We calculated the Debye temperature and mean nearest-neighbour distance of 15 crystals of two elements. The method was SevenNet-0, and the program was SevenNet. The results fill the table below. The mean atomic mass is bookkeeping. It follows from the formula of each crystal.

| crystal | structure | elastic Debye temperature (K) | mean atomic mass (u) | mean nearest-neighbour distance (Å) |
|---|---|---|---|---|
| NiPt | P4/mmm | 300 | 127 | 2.6410 |
| BaSe | rock salt | 202 | 108 | 3.3271 |
| HfC | rock salt | 494 | 95 | 2.3251 |
| CdFe | P6/mmm | 211 | 84 | 2.6812 |
| ZrAs | rock salt | 312 | 83 | 2.7405 |
| LiGd | CsCl type | 198 | 82 | 3.2500 |
| Pd2Si | antifluorite | 304 | 80 | 2.4871 |
| WSi2 | I4/mmm | 362 | 80 | 2.6242 |
| CaPd | CsCl type | 218 | 73 | 3.0599 |
| MgAg | R-3m | 216 | 66 | 2.8921 |
| NbP | I4_1md | 434 | 62 | 2.5328 |
| Mg2Sn | antifluorite | 232 | 56 | 2.9511 |
| Mg2Ge | antifluorite | 305 | 40 | 2.7789 |
| Li3As | Fm-3m | 368 | 24 | 2.6502 |
| GeC7 | P-43m | 1142 | 20 | 1.6133 |

The Debye temperature ranges from 198 K for LiGd up to 1142 K for GeC7. As a rule, the Debye temperature goes down as the mean nearest-neighbour distance goes up. It is a tendency, not a law. Not every crystal fits. Li3As has a larger mean nearest-neighbour distance than Pd2Si, 2.6502 Å against 2.4871 Å. Yet its Debye temperature is higher, 368 K against 304 K.